## Calculated band gaps of crystals that contain lead

This page gathers band gaps for 11 crystals that contain lead. None of these numbers are measured. They come from PBE0 calculations run in VASP 6.6.1. Before running these calculations, we relaxed all structures with r2SCAN. We list the mean atomic mass for reference. It is obtained from the formula alone. A calculated crystal is not always one that can be made. Some of the crystals here exist only on paper, and calculations like these cannot settle the question.

```
crystal      structure  band gap (eV)  mean atomic mass (u)
MgSn2PbTe4        Imma          0.840                 122.4
PbSe2             Pbcn          1.276                 121.7
Ba2TiPbO6         Pmm2          2.113                  62.6
HfTiPb2O6       P4/mmm          3.569                  73.7
PbTiO3            P4mm          3.700                  60.6
Hf2SiPbO8           Pm          3.745                  60.0
Ti2SnPb3O9          Cm          4.371                  65.3
NiWPb2O6         Fm-3m          4.520                  75.3
ScPb2SbO6        Fm-3m          4.586                  67.7
BaZrHfPbO6        Pmmm          5.374                  71.0
Cs3Sr2PbCl9      P-3m1          6.218                  73.3
```

The largest band gap in the table belongs to Cs3Sr2PbCl9 (6.218 eV). The smallest band gap belongs to MgSn2PbTe4 (0.840 eV). We do not see any clear link between mean atomic mass and band gap for these crystals. HfTiPb2O6 and Cs3Sr2PbCl9 have nearly the same mean atomic mass (73.7 u and 73.3 u), but their band gap differs clearly: 3.569 eV against 6.218 eV.